For 9 crystals of space group I-42m, the lattice parameter a, band gap and formation energy were calculated with r2SCAN+D3(BJ) in the unnamed plane-wave code and are given below.

| crystal | a (Å) | band gap (eV) | formation energy (eV/atom) |
|---|---|---|---|
| Al4GeSb2Te | 6.0536 | 1.3 | −0.23 |
| Cu2PS4 | 5.3310 | 0.0 | −0.38 |
| Si3GeS8 | 4.7875 | 1.6 | −0.70 |
| Zn2InCuS4 | 5.4252 | 1.3 | −0.86 |
| Zn2GaCuS4 | 5.3288 | 1.8 | −0.90 |
| Zn2AlAgS4 | 5.5094 | 2.5 | −0.98 |
| Zn2AlCuS4 | 5.3138 | 2.3 | −1.03 |
| Sc2CuAgS4 | 5.7447 | 1.6 | −1.37 |
| Ca2AlAgS4 | 5.9828 | 2.5 | −1.57 |

A larger band gap mostly goes with a lower formation energy. Zn2AlAgS4 has a larger band gap than Sc2CuAgS4, 2.5 eV against 1.6 eV, but a higher formation energy, −0.98 eV/atom against −1.37 eV/atom. This runs against the trend. The mean band gap is 2.1 eV for the 4 crystals that contain aluminium and 1.3 eV for all others. Within one group, the band gap falls with each heavier member of the series Zn2AlCuS4 2.3 eV, Zn2GaCuS4 1.8 eV, Zn2InCuS4 1.3 eV.